**Band gaps of crystals of space group P2/m that contain aluminium**

We calculated the band gaps of 10 crystals of space group P2/m that contain aluminium. The method was SCAN. The calculations ran in VASP. The structures used here come from an earlier relaxation with r2SCAN. Unlike the other values, the mean atomic mass is fixed by the formula.

| crystal | mean atomic mass (u) | band gap (eV) |
|---|---|---|
| TiAl | 37.42 | 0.00 |
| Al2RhRu | 64.49 | 0.00 |
| Y6ScAlN8 | 44.84 | 0.61 |
| AlIn3Cu4O8 | 47.10 | 0.85 |
| ScAl2GaN4 | 28.08 | 2.11 |
| ScAl2InN4 | 33.72 | 2.26 |
| AlCu | 45.26 | 0.00 |
| AlWMo2 | 100.68 | 0.00 |
| AlAg | 67.43 | 0.00 |
| YScAl2N4 | 30.48 | 1.03 |

As a rule, a larger band gap goes with a lower mean atomic mass in this table. The tendency does not hold for AlIn3Cu4O8 and TiAl. The band gap of AlIn3Cu4O8 is 0.85 eV, that of TiAl is 0.00 eV. The mean atomic mass of AlIn3Cu4O8 is 47.10 u, that of TiAl is 37.42 u, so it is higher for AlIn3Cu4O8. Averaged over the 4 crystals that contain scandium, the band gap is 1.50 eV. Averaged over the others, it is 0.14 eV.